Here we look at 9 crystals of space group P4/mmm. Their band gaps were calculated with HSE06@PBE, using GPAW 26.7.0, and are given in the table. We did not relax the structures in this step. They had already been relaxed with PBE. Unlike the other columns, the mean atomic mass is taken from the formula and not from the calculations.

| crystal | mean atomic mass (u) | band gap (eV) |
|---|---|---|
| HfPbSO2 | 89.9 | 2.076 |
| CsKBr2 | 83.0 | 4.891 |
| BaSrSeO | 80.0 | 3.242 |
| NbGaPb2O6 | 67.3 | 2.852 |
| Sr3Zr2HfO9 | 51.2 | 5.234 |
| Sr2TaAlO6 | 47.9 | 2.973 |
| WMoO6 | 47.0 | 1.771 |
| Ca3BN3 | 24.7 | 1.589 |
| CaMgO2 | 24.1 | 4.780 |

The mean atomic mass and the band gap do not seem to be connected in any clear way here. The band gap ranges from 1.589 eV for Ca3BN3 up to 5.234 eV for Sr3Zr2HfO9.

It is worth remembering that some of these crystals exist only on paper, and calculations of this kind do not show which ones can be made.